Volume per atom, band gap and density of states near the Fermi level of crystals that contain strontium

What we had here were 16 crystals that contain strontium, and for each of them we calculated the volume per atom, band gap and density of states near the Fermi level with PBEsol, using VASP.

| crystal | volume per atom (Å³) | band gap (eV) | DOS within 0.2 eV of the Fermi level (states/eV per atom) |
|---|---|---|---|
| SrRu2PbO6 (Amm2) | 12.02 | 0.000 | 0.59 |
| SrCaTaRuO6 (F-43m) | 12.28 | 0.000 | 0.34 |
| SrGdCuO4 (I4mm) | 12.30 | 0.000 | 0.27 |
| SrIrO3 (cubic perovskite) | 12.35 | 0.000 | 0.87 |
| SrCaHfTaO6 (I-4) | 12.84 | 0.000 | 0.24 |
| SrLiO2 (P4/mmm) | 13.04 | 0.000 | 0.84 |
| SrCaFeBiO6 (F-43m) | 13.10 | 0.000 | 0.29 |
| Sr2CrCuO4 (P4/mmm) | 13.22 | 0.000 | 0.36 |
| Sr2ZrNbO6 (P4/m) | 13.32 | 0.000 | 0.25 |
| Sr2RuO4 (I4/mmm) | 13.35 | 0.000 | 0.48 |
| SrCuPbO3 (Imm2) | 14.55 | 0.000 | 0.13 |
| Sr2RuS2O2 (I4/mmm) | 17.01 | 0.000 | 0.54 |
| SrPd2GeAs (I4mm) | 19.37 | 0.000 | 0.49 |
| SrGa2Au3 (P6/mmm) | 20.16 | 0.000 | 0.44 |
| SrHg2As2 (I4/mmm) | 24.49 | 0.000 | 0.40 |
| Sr2Tl2PN (Pmmm) | 27.20 | 0.000 | 0.50 |

Of all the crystals, Sr2Tl2PN had the largest volume per atom, 27.20 Å³, and SrRu2PbO6 had the smallest volume per atom, 12.02 Å³. Here volume per atom did not follow density of states near the Fermi level in either direction in any clear way. Among the 12 crystals that contain oxygen, the average volume per atom was 13.28 Å³, against 22.80 Å³ among all the others.